Computed lattice parameter a and maximum zone-centre phonon frequency without LO shift of selected crystals of the Cu3Au type

Calculations with PBEsol in VASP provided the lattice parameter a and maximum zone-centre phonon frequency without LO shift of the 12 crystals of the Cu3Au type in the table.

```json
[
  {"crystal": "AlFe3", "a (Å)": 3.599, "max. phonon at Γ, no LO shift (cm⁻¹)": 371},
  {"crystal": "ZrCo3", "a (Å)": 3.684, "max. phonon at Γ, no LO shift (cm⁻¹)": 265},
  {"crystal": "CrRh3", "a (Å)": 3.739, "max. phonon at Γ, no LO shift (cm⁻¹)": 236},
  {"crystal": "GaRu3", "a (Å)": 3.787, "max. phonon at Γ, no LO shift (cm⁻¹)": 226},
  {"crystal": "ZnAg3", "a (Å)": 3.999, "max. phonon at Γ, no LO shift (cm⁻¹)": 179},
  {"crystal": "Nb3Ag", "a (Å)": 4.099, "max. phonon at Γ, no LO shift (cm⁻¹)": 226},
  {"crystal": "Mg3P", "a (Å)": 4.209, "max. phonon at Γ, no LO shift (cm⁻¹)": 301},
  {"crystal": "TaHg3", "a (Å)": 4.267, "max. phonon at Γ, no LO shift (cm⁻¹)": 134},
  {"crystal": "Hf3Ag", "a (Å)": 4.299, "max. phonon at Γ, no LO shift (cm⁻¹)": 161},
  {"crystal": "MgHg3", "a (Å)": 4.419, "max. phonon at Γ, no LO shift (cm⁻¹)": 145},
  {"crystal": "ScIn3", "a (Å)": 4.456, "max. phonon at Γ, no LO shift (cm⁻¹)": 190},
  {"crystal": "SrPb3", "a (Å)": 4.941, "max. phonon at Γ, no LO shift (cm⁻¹)": 125}
]
```

- AlFe3 has the highest maximum zone-centre phonon frequency without LO shift of all entries, 371 cm⁻¹, while SrPb3 has the lowest maximum zone-centre phonon frequency without LO shift, 125 cm⁻¹.
- Crystals with a larger lattice parameter a tend to have a lower maximum zone-centre phonon frequency without LO shift, although not without exception.
- Mg3P and GaRu3 do not follow this trend. Mg3P has the larger lattice parameter a (4.209 Å against 3.787 Å), but its maximum zone-centre phonon frequency without LO shift is higher (301 cm⁻¹ against 226 cm⁻¹).